This table holds the calculated band gaps of 8 crystals that contain yttrium. The calculations were done in FLEUR at the PBE level. The structures used here come from an earlier relaxation with PBEsol. Keep in mind that the mean atomic mass comes from the chemical formula, not from the calculations.

| crystal | mean atomic mass (u) | band gap (eV) |
|---|---|---|
| YNbO4 (P-4m2) | 41.0 | 1.7 |
| YPtSb (half-Heusler) | 135.2 | 0.4 |
| YScAs2 (P4/mmm) | 70.9 | 0.0 |
| YNbFe4 (F-43m) | 67.5 | 0.0 |
| YCu (CsCl type) | 76.2 | 0.0 |
| YScO3 (P3m1) | 36.4 | 3.7 |
| YAl3N4 (R-3m) | 28.2 | 0.5 |
| YInN2 (I4_1/amd) | 57.9 | 1.3 |

In most cases, the crystal with the higher mean atomic mass has the smaller band gap. YNbO4 and YAl3N4 go against this tendency. With a mean atomic mass of 41.0 u, YNbO4 is above YAl3N4 (28.2 u), while the band gap of YNbO4, 1.7 eV, is larger than that of YAl3N4, 0.5 eV.

With PBE, calculated band gaps tend to come out smaller than measured ones.